Each of the 10 crystals that contain tin in the table was calculated with PET-OMAD-S in UPET 0.3.1, and the columns give the resulting shear modulus, bulk modulus and volume per atom.

```
crystal       structure  shear modulus (GPa)  bulk modulus (GPa)  volume per atom (Å³)
WSiSn                Cm                  118                 173                  16.3
Ge3SnS4            C2/m                   30                  60                  20.2
Si9Sn               R3m                   41                  80                  21.3
GeSn2C              R3m                   34                  73                  21.6
SiSn          NiAs type                   23                  67                  22.1
Si5Ge6Sn             Pm                   39                  70                  22.3
CdCu2SnTeSe3       Amm2                   19                  56                  25.3
Ag2HgSnSe3S          Cm                   13                  52                  26.4
Ba2Li2Cd3Sn3         Cm                   18                  34                  26.5
GeSn2Pb5           Pmm2                   11                  34                  37.1
```

- Of all entries, WSiSn has the highest shear modulus, 118 GPa, and GeSn2Pb5 the lowest, 11 GPa.
- Most crystals with a higher shear modulus also show a higher bulk modulus, although the pattern is not strict.
- Compare Ge3SnS4 and SiSn: the shear modulus is 30 GPa for Ge3SnS4 and 23 GPa for SiSn, yet the bulk modulus of Ge3SnS4, 60 GPa, is lower than that of SiSn, 67 GPa.
- The 4 crystals that contain silicon have a mean shear modulus of 55 GPa, the others a mean of 21 GPa.

These calculations do not show whether all of these crystals can be made, and some exist only on paper.